Listed are 9 crystals that contain hafnium with their band gaps, as calculated in GPAW with rSCAN. Relaxation of the structures had been done with PBE+D3(BJ), ahead of the calculations listed here. Mean atomic masses were taken from the formulas and were not a result of the calculations.

| crystal | band gap (eV) | mean atomic mass (u) |
|---|---|---|
| HfTeS (P3m1) | 0.000 | 113 |
| HfSe2 (CdI2 type) | 0.569 | 112 |
| Hf2Se3S (P3m1) | 0.605 | 104 |
| ZrHfSe4 (C2/m) | 0.412 | 98 |
| ZrHfSe4 (P-3m1) | 0.397 | 98 |
| Hf3SeS5 (P3m1) | 0.745 | 86 |
| ZrHf2Se2S4 (P3m1) | 0.709 | 82 |
| HfSnS4 (P2/m) | 0.164 | 71 |
| ZrHfTiS6 (R3) | 0.563 | 57 |

The band gap and the mean atomic mass did not follow each other in any clear way here. At the top of the range in band gap stood Hf3SeS5 with 0.745 eV, and at the bottom HfTeS with 0.000 eV.